## Crystals of space group Imma and their calculated density and mean nearest-neighbour distance

I used UPET with PET-MAD-S 1.6 to calculate the density and mean nearest-neighbour distance of 10 crystals of space group Imma, and the table lists the results.

```
crystal    density (g/cm³)  mean nearest-neighbour distance (Å)
HfVRe               13.921                                2.735
ZnInPt              12.200                                2.716
NbMo                 9.262                                2.760
ScGa2InN4            6.944                                2.159
ZrPtS4               5.262                                2.446
ZrTiSe4              5.154                                2.599
Si2GeN4              5.003                                1.821
SiSn2                4.949                                2.633
PdMoS4               4.757                                2.409
Si2C                 3.076                                1.817
```

The mean nearest-neighbour distance ranges from 1.817 Å for Si2C to 2.760 Å for NbMo. Crystals with a higher density mostly have a larger mean nearest-neighbour distance as well. The tendency does not hold for ScGa2InN4 and SiSn2. The density is 6.944 g/cm³ for ScGa2InN4 and 4.949 g/cm³ for SiSn2, so it is higher for ScGa2InN4, whereas the mean nearest-neighbour distance of ScGa2InN4 (2.159 Å) is smaller than that of SiSn2 (2.633 Å). Si2GeN4 and SiSn2 are almost alike in density, at 5.003 g/cm³ and 4.949 g/cm³, while their mean nearest-neighbour distance differs clearly, being 1.821 Å for Si2GeN4 and 2.633 Å for SiSn2.